The following table contains calculated volume per atom, bulk modulus and elastic constant C11 for 14 crystals that contain cobalt. The calculations used PET-OMat-S as implemented in UPET 0.3.1.

| crystal | volume per atom (Å³) | bulk modulus (GPa) | C11 (GPa) |
|---|---|---|---|
| CoSn (P6/mmm) | 17.1 | 117.2 | 190.4 |
| AlInCo2Cu2 (P-6m2) | 13.5 | 125.0 | 192.3 |
| MnCoAs (half-Heusler) | 14.0 | 137.4 | 196.2 |
| Al3CoNiCu (P4mm) | 12.3 | 144.8 | 193.3 |
| Co3PbN (Pm-3m) | 12.2 | 145.4 | 227.5 |
| TiTaAl3Co3 (P-4m2) | 13.7 | 148.4 | 186.9 |
| Mn3CoSi4 (R3) | 11.4 | 166.5 | 329.5 |
| CoCuAgMo (F-43m) | 13.8 | 169.3 | 244.6 |
| Mn3Ga2Co6Sb (P-3m1) | 12.3 | 182.6 | 329.2 |
| ScCrFeCoO6 (R3) | 10.3 | 184.2 | 313.7 |
| TiAlCoIr (P4mm) | 13.6 | 185.1 | 264.8 |
| MnFeCo (P3m1) | 10.3 | 189.5 | 395.3 |
| CoRu (P4/nmm) | 12.4 | 202.5 | 392.4 |
| ZnFe2Co4Si (R-3m) | 11.3 | 202.9 | 355.2 |

ZnFe2Co4Si has the highest bulk modulus in the table, 202.9 GPa. The lowest value, 117.2 GPa, belongs to CoSn. Where the elastic constant C11 is higher, the bulk modulus is mostly higher too. Contrary to this tendency, the bulk modulus of MnCoAs (137.4 GPa) is lower than that of TiTaAl3Co3 (148.4 GPa), even though the elastic constant C11 of MnCoAs (196.2 GPa) is higher than that of TiTaAl3Co3 (186.9 GPa). Another exception concerns Mn3CoSi4 and TiAlCoIr. The elastic constant C11 of Mn3CoSi4, 329.5 GPa, is higher than that of TiAlCoIr, 264.8 GPa, yet the bulk modulus of Mn3CoSi4, 166.5 GPa, is lower than that of TiAlCoIr, 185.1 GPa.